Crystals that contain aluminium and their calculated minimum direct gap and effective hole mass

The following table gives minimum direct gap and effective hole mass for 10 crystals that contain aluminium. The values were obtained from rSCAN calculations performed with GPAW. The crystal structures had been relaxed beforehand with PBE. Mean atomic mass is included as a quantity fixed by the formula, independent of the calculations.

```
crystal,structure,mean atomic mass (u),minimum direct gap (eV),hole mass (mₑ)
AlGaCu2Se4,I-4,67.46,0.762,0.302
AlGaInP3,Imm2,50.74,1.764,0.253
Al4GaAs2P3,Imm2,42.04,1.791,0.399
AlCuS2,I-42d,38.66,2.089,0.857
Al5InP6,Cm,36.30,2.260,0.433
Al2InBN4,Pm,29.45,2.412,0.691
Al5GaP6,Cm,32.54,2.432,0.424
AlGaBN3,P3m1,24.92,3.772,0.654
Al2GaBN4,Pm,23.82,4.139,0.681
AlGaO3,R-3,28.94,4.554,1.628
```

- The minimum direct gap ranges from 0.762 eV for AlGaCu2Se4 to 4.554 eV for AlGaO3.
- Crystals with a larger minimum direct gap tend to have a lower mean atomic mass.
- The tendency does not hold for Al5GaP6 and Al2InBN4. Although Al5GaP6 has a larger minimum direct gap (2.432 eV, against 2.412 eV for Al2InBN4), its mean atomic mass of 32.54 u is higher than the 29.45 u of Al2InBN4.